**Computed formation energy, mean nearest-neighbour distance, minimum optical phonon frequency and maximum zone-centre phonon frequency without LO shift across crystals of space group P4/mmm**

Here we compare formation energy, mean nearest-neighbour distance, minimum optical phonon frequency and maximum zone-centre phonon frequency without LO shift for 9 crystals of space group P4/mmm. The values come from calculations with SevenNet-0, run in SevenNet.

| crystal | formation energy (eV/atom) | mean nearest-neighbour distance (Å) | min. optical phonon at Γ (cm⁻¹) | max. phonon at Γ, no LO shift (cm⁻¹) |
|---|---|---|---|---|
| HfTiGe2O6 | -2.05 | 2.11 | -300.8 | 809 |
| SrSc2HfO6 | -2.88 | 2.14 | -282.0 | 827 |
| HfTi2PbO6 | -2.42 | 2.09 | -205.8 | 761 |
| Sr2NbBiO6 | -2.27 | 2.24 | -197.1 | 699 |
| ZrSn3O6 | -1.80 | 2.23 | -180.5 | 738 |
| CaTe3 | -0.81 | 3.17 | -66.2 | 150 |
| V4CoRu | 0.21 | 2.42 | 26.8 | 228 |
| Al5CuWMo | -0.22 | 2.69 | 80.8 | 260 |
| TaCo6Mo | -0.13 | 2.55 | 89.7 | 220 |

In most cases, the maximum zone-centre phonon frequency without LO shift is lower when the mean nearest-neighbour distance is larger. This is a tendency, not a law. SrSc2HfO6 goes against this. Its mean nearest-neighbour distance is larger than that of HfTi2PbO6, 2.14 Å against 2.09 Å. Yet its maximum zone-centre phonon frequency without LO shift is higher: 827 cm⁻¹ against 761 cm⁻¹.

In phonon tables, imaginary frequencies are usually listed as negative numbers. That convention is used here too. Any such value means this form of the structure is not stable.